Results for crystals of space group R-3m that contain oxygen: minimum direct gap and density

Below are the minimum direct gap and density of 16 crystals of space group R-3m that contain oxygen, all calculated with r2SCAN using VASP 6.6.1.

| crystal | minimum direct gap (eV) | density (g/cm³) |
|---|---|---|
| ZnGeO2 | 0.9 | 6.17 |
| NaTlO2 | 1.2 | 8.03 |
| K2Sn2O3 | 1.3 | 4.05 |
| Rb2Sn2O3 | 1.4 | 4.64 |
| CuRhO2 | 1.4 | 7.01 |
| YAl2CNO | 1.4 | 4.19 |
| Na2Sn2O3 | 1.7 | 4.38 |
| NaCoO2 | 1.8 | 5.10 |
| LiCoO2 | 1.9 | 5.12 |
| Zn2AlIn3O8 | 2.3 | 6.26 |
| PbSb2O6 | 3.0 | 7.81 |
| Y4HfTi3O14 | 3.5 | 5.66 |
| Tl2CdSe2O6 | 3.5 | 6.86 |
| Sc3Zn2InO8 | 3.6 | 4.95 |
| Sr3Ta2O8 | 4.9 | 6.08 |
| LiAlO2 | 7.6 | 3.43 |

- In this table, the density and the minimum direct gap show no clear relation.
- Along Na2Sn2O3 1.7 eV, K2Sn2O3 1.3 eV, Rb2Sn2O3 1.4 eV, where one element moves down its group, the minimum direct gap follows no steady trend.
- A pair with almost equal density is ZnGeO2 and Sr3Ta2O8, at 6.17 g/cm³ and 6.08 g/cm³. Their minimum direct gap differs clearly, at 0.9 eV and 4.9 eV.

Not all of these crystals are known to be makeable, and some exist only on paper. Calculations like these do not settle that.